Calculations with r2SCAN in the unnamed plane-wave code supplied the outward shift of the neighbours, maximum shift of a host atom and density of states near the Fermi level shown for the 10 silicon vacancies in this table.

| crystal | crystal structure | defect | mean outward shift of neighbours (Å) | max. shift of a host atom (Å) | DOS within 0.4 eV of the Fermi level (states/eV per atom) |
|---|---|---|---|---|---|
| ZrTiSi4 | Amm2 | Si vacancy (site 1 of 4), cell of 29 atoms | -0.06 | 0.32 | 0.3 |
| Si5Sn2 | R3m | Si vacancy (site 1 of 10), cell of 41 atoms | -0.36 | 0.37 | 0.2 |
| Si4GeC3 | Amm2 | Si vacancy (next to 4 C), cell of 47 atoms | 0.38 | 0.41 | 0.2 |
| TaW2Si6 | C2/m | Si vacancy (next to 5 Si and 5 W), cell of 26 atoms | -0.02 | 0.12 | 0.3 |
| TiMoSi2C4 | P3m1 | Si vacancy (site 2 of 2), cell of 31 atoms | 0.26 | 0.30 | 0.2 |
| Si4GeC | P3m1 | Si vacancy (next to 1 Ge and 3 Si), cell of 23 atoms | -0.28 | 0.35 | 0.2 |
| TaSi5C6 | P3m1 | Si vacancy (site 2 of 5), cell of 47 atoms | 0.22 | 0.25 | 0.2 |
| ZrNiRuSi2 | I-4m2 | Si vacancy, cell of 24 atoms | -0.18 | 0.33 | 0.5 |
| NiPd2PtSi4 | Pm | Si vacancy (site 3 of 4), cell of 31 atoms | 0.05 | 0.12 | 0.3 |
| HfReSi | P-62m | Si vacancy (9-fold site), cell of 26 atoms | 0.00 | 0.05 | 0.4 |

The outward shift of the neighbours ranges from -0.36 Å for the Si vacancy in Si5Sn2 to 0.38 Å for the Si vacancy in Si4GeC3. Plotted against each other, the maximum shift of a host atom and the outward shift of the neighbours of these crystals scatter without a clear trend. Taking only the 4 crystals that contain carbon, the outward shift of the neighbours averages 0.14 Å, whereas the others average -0.10 Å.